What follows is a table of transverse speed of sound, bulk modulus, Young's modulus and Poisson's ratio for 14 crystals of space group R-3m, computed with SevenNet-l3i5 in SevenNet.

| crystal | transverse speed of sound (km/s) | bulk modulus (GPa) | Young's modulus (GPa) | Poisson's ratio |
|---|---|---|---|---|
| Ti2Al3 | 1.869 | 78 | 34.67 | 0.426 |
| Mg2Pt3O8 | 1.978 | 117 | 86.31 | 0.378 |
| In2SbP | 1.672 | 59 | 48.33 | 0.364 |
| Ti2Co3Ir3 | 2.445 | 231 | 212.35 | 0.347 |
| LuTeF | 1.702 | 57 | 58.25 | 0.329 |
| RbBiF4 | 1.840 | 42 | 48.16 | 0.310 |
| AlGa4N5 | 3.939 | 220 | 265.33 | 0.299 |
| NaSbO2 | 2.615 | 71 | 89.42 | 0.289 |
| TiCrC2 | 4.729 | 251 | 320.41 | 0.287 |
| Ti4AlN5 | 5.310 | 284 | 366.45 | 0.285 |
| Sn2SeO3 | 2.435 | 67 | 87.54 | 0.282 |
| BaPt4O8 | 2.013 | 63 | 83.64 | 0.278 |
| Ba2SrZr2Nb2O12 | 4.088 | 161 | 228.12 | 0.264 |
| SiGe5N8 | 5.027 | 231 | 372.98 | 0.230 |

The transverse speed of sound and the Young's modulus mostly move together in this table, with a higher transverse speed of sound usually meaning a higher Young's modulus. An example that does not fit is Ti2Al3, whose transverse speed of sound of 1.869 km/s is higher than the 1.672 km/s of In2SbP, while its Young's modulus, at 34.67 GPa, is lower than the 48.33 GPa of In2SbP. Of the crystals in the table, Ti4AlN5 has the highest transverse speed of sound (5.310 km/s) and In2SbP the lowest transverse speed of sound (1.672 km/s).